## Results for crystals of space group P-3m1: mean nearest-neighbour distance and density

This entry records mean nearest-neighbour distance and density of 9 crystals of space group P-3m1. The values were calculated with PBE, using VASP.

```
crystal	mean nearest-neighbour distance (Å)	density (g/cm³)
Hf2VC3	2.2277	10.84
Hg3TeSe2	2.9335	9.46
In2AuSb3	2.9299	7.96
Ba3ZrHf2O9	2.2766	7.43
NiPt2Si6	2.4193	7.37
Ba3ZrRu2O9	2.1980	6.80
ZrV2N3	2.1226	6.59
CdCu2SnO4	1.9256	5.76
CsScMo2O8	1.9321	3.30
```

Of the crystals listed, Hg3TeSe2 had the largest mean nearest-neighbour distance, 2.9335 Å, and CdCu2SnO4 the smallest mean nearest-neighbour distance, 1.9256 Å. Where the mean nearest-neighbour distance was larger, the density was mostly higher too. The comparison of In2AuSb3 with Hf2VC3 ran the other way. With 2.9299 Å against 2.2277 Å, In2AuSb3 had the larger mean nearest-neighbour distance, yet its density of 7.96 g/cm³ was lower than the 10.84 g/cm³ of Hf2VC3. A similar mean nearest-neighbour distance (2.2277 Å for Hf2VC3, 2.1980 Å for Ba3ZrRu2O9) did not mean a similar density, which came out as 10.84 g/cm³ and 6.80 g/cm³.